For 14 crystals that contain zirconium we now have elastic constant C11, shear modulus and maximum zone-centre phonon frequency without LO shift, calculated at the PBE level in the unnamed plane-wave code. They are all in the table.

| crystal | C11 (GPa) | shear modulus (GPa) | max. phonon at Γ, no LO shift (cm⁻¹) |
|---|---|---|---|
| ZrTaN2 (P-3m1) | 486.4 | 179.1 | 469.93 |
| Zr3Hf2N5 (R-3m) | 449.1 | 152.9 | 507.23 |
| Zr6CN3 (R3) | 332.6 | 107.8 | 550.28 |
| Ba2SrZr3O9 (P4/mmm) | 297.0 | 90.2 | 739.52 |
| ZrCoP2 (P4/nmm) | 276.2 | 85.3 | 381.48 |
| ZrRu (CsCl type) | 332.3 | 79.8 | 180.98 |
| ZrZn2 (cubic Laves) | 175.1 | 54.0 | 263.89 |
| ZrSnTe (P4/nmm) | 138.3 | 53.4 | 205.36 |
| ZrSiTe (P4/nmm) | 170.2 | 33.5 | 324.85 |
| ZrTi2Pb3O9 (P4mm) | 174.3 | 31.5 | 856.62 |
| MgZrTlAg (F-43m) | 101.0 | 28.6 | 195.37 |
| ZrSn3S8 (R-3m) | 71.4 | 22.6 | 316.38 |
| ZrZnCu2S4 (I-4) | 88.2 | 18.9 | 354.35 |
| Zr3Sn3N8 (P-6) | 113.9 | 17.4 | 757.16 |

Elastic constant C11 and shear modulus tend to go up together here: where the elastic constant C11 is higher, the shear modulus is mostly higher as well. Not every pair follows it. For ZrTi2Pb3O9 the elastic constant C11 is 174.3 GPa and for ZrSnTe it is 138.3 GPa, but the shear modulus of ZrTi2Pb3O9 (31.5 GPa) is lower than that of ZrSnTe (53.4 GPa). If we group the 4 crystals that contain nitrogen on their own, their shear modulus averages 114.3 GPa. The others average 49.8 GPa. The shear modulus of ZrTaN2 is highest in the table at 179.1 GPa, while that of Zr3Sn3N8 is lowest at 17.4 GPa.